Table of surface energy, work function and maximum atomic spin moment for films that contain aluminium

We calculate the surface energy, work function and maximum atomic spin moment of 6 films that contain aluminium. We use PBE and run the calculations in the unnamed code. The table below shows the results.

\begin{tabular}{lrrrrr}
\hline
crystal & crystal structure & film & surface energy (J/m²) & work function (eV) & max. spin moment of an atom (μB) \\
\hline
Al6CoIr5(010) & Cmmm & 6.4 Å & 1.916 & 4.945 & 0.82 \\
Al2CoNi(110) & P4/mmm & 10.2 Å & 1.766 & 4.782 & 0.40 \\
Al2CoRh(110) & P4/mmm & 4.2 Å & 2.068 & 4.676 & 0.93 \\
Mn2AlGa(110) & Pmmm & 10.9 Å & 1.513 & 4.534 & 2.94 \\
Mn2AlB2(100) & Cmmm & 5.8 Å & 3.134 & 4.480 & 2.57 \\
Mn2AlAs(100) & P2\_1 & 14.1 Å & 1.356 & 4.232 & 2.79 \\
\hline
\end{tabular}

Crystals with a larger work function mostly have a smaller maximum atomic spin moment. An exception is Al6CoIr5(010) against Al2CoNi(110): Al6CoIr5(010) has the larger work function of the two (4.945 eV against 4.782 eV), yet its maximum atomic spin moment of 0.82 μB is larger than that of Al2CoNi(110) (0.40 μB). The 3 crystals that contain manganese have a mean maximum atomic spin moment of 2.77 μB. The others have a mean of 0.72 μB.